Band gaps in a set of crystals that contain sodium

We calculated the band gaps of 9 crystals that contain sodium with G0W0@PBE, using VASP. The results are summarized in the table. The crystal structures had been relaxed with r2SCAN before these calculations. The mean atomic mass in the table follows from the chemical formula alone.

| crystal | mean atomic mass (u) | band gap (eV) |
|---|---|---|
| NaI (rock salt) | 74.9 | 5.792 |
| Na2Se3 (Cmc2_1) | 56.6 | 1.314 |
| Na2SrGeS4 (I-42m) | 41.8 | 4.255 |
| Na2TaNbO6 (Pmm2) | 41.6 | 3.555 |
| NaNbN2 (R-3m) | 36.0 | 1.615 |
| NaSeCN (R3m) | 32.0 | 5.456 |
| NaCaP (P-62m) | 31.3 | 2.300 |
| NaS (P-62m) | 27.5 | 2.958 |
| NaN3 (R-3m) | 16.3 | 7.519 |

At 7.519 eV, the band gap of NaN3 is the largest in the set. At the other end is Na2Se3, with 1.314 eV. The band gap does not follow the mean atomic mass in any clear way across this set.